Below are the Grüneisen parameter, phonon-limited electron mobility at 300 K and elastic constant C33 of 10 crystals that contain scandium. They were calculated, not measured. The method was PBEsol, and the program was Quantum ESPRESSO 7.5. For the mobility, the bands were fitted to HSE06 in VASP, and the electron–phonon couplings come from a GGA in Quantum ESPRESSO. The column of mean atomic mass was not calculated. It is derived from each formula.

| crystal | structure | Grüneisen parameter at 300 K | mean atomic mass (u) | electron mobility at 300 K (cm²/(V s)) | C33 (GPa) |
|---|---|---|---|---|---|
| ScIn2N3 | P-3m1 | 1.956 | 52.8 | 1101.42 | 356 |
| Sc2GaN3 | I4/mmm | 2.544 | 33.6 | 234.97 | 370 |
| YScAlN3 | P3m1 | 1.925 | 33.8 | 496.57 | 429 |
| YScInN3 | P3m1 | 1.923 | 48.5 | 173.81 | 340 |
| YScGaN3 | P3m1 | 2.181 | 40.9 | 303.45 | 376 |
| ScAlGaN3 | P3m1 | 1.959 | 30.6 | 220.70 | 506 |
| Sc2AlN3 | P-3m1 | 1.782 | 26.5 | 582.02 | 485 |
| ScGaN2 | P3m1 | 0.669 | 35.7 | 673.82 | 193 |
| Sc2GaN3 | P-3m1 | 1.968 | 33.6 | 382.88 | 431 |
| ScAlInN3 | P3m1 | 1.923 | 38.1 | 179.85 | 439 |

No crystal in the table exceeds the elastic constant C33 of ScAlGaN3, which is 506 GPa. None falls below that of ScGaN2, which is 193 GPa. In most pairs of crystals, the one with the higher mean atomic mass has the lower elastic constant C33. An exception appears with ScAlInN3 and Sc2GaN3 (I4/mmm). With 38.1 u, ScAlInN3 has the higher mean atomic mass, while Sc2GaN3 (I4/mmm) has 33.6 u. The elastic constant C33 of ScAlInN3, 439 GPa, is higher than the 370 GPa of Sc2GaN3 (I4/mmm). Down the group, the elastic constant C33 falls steadily: YScAlN3 429 GPa, YScGaN3 376 GPa, YScInN3 340 GPa.